## Computed density, volume per atom and maximum atomic spin moment across crystals of space group P3m1

Calculations with SCAN in VASP gave the density, volume per atom and maximum atomic spin moment shown here. The set covers 6 crystals of space group P3m1.

```
crystal,density (g/cm³),volume per atom (Å³),max. spin moment of an atom (μB)
EuSiN2,6.4,13.5,6.618
NiCuIr,14.4,12.1,0.771
Co2AgRh,10.4,13.1,2.024
EuSnN2,7.0,17.8,6.403
AlFeAsN,4.4,16.0,3.802
EuGeN2,6.7,15.6,6.459
```

A larger maximum atomic spin moment usually goes with a lower density in this table. EuGeN2 goes against this. Its maximum atomic spin moment is larger than that of AlFeAsN (6.459 μB against 3.802 μB). Yet its density is higher (6.7 g/cm³ against 4.4 g/cm³). Of all entries, EuSiN2 shows the largest maximum atomic spin moment, 6.618 μB. At the other end is NiCuIr, with 0.771 μB.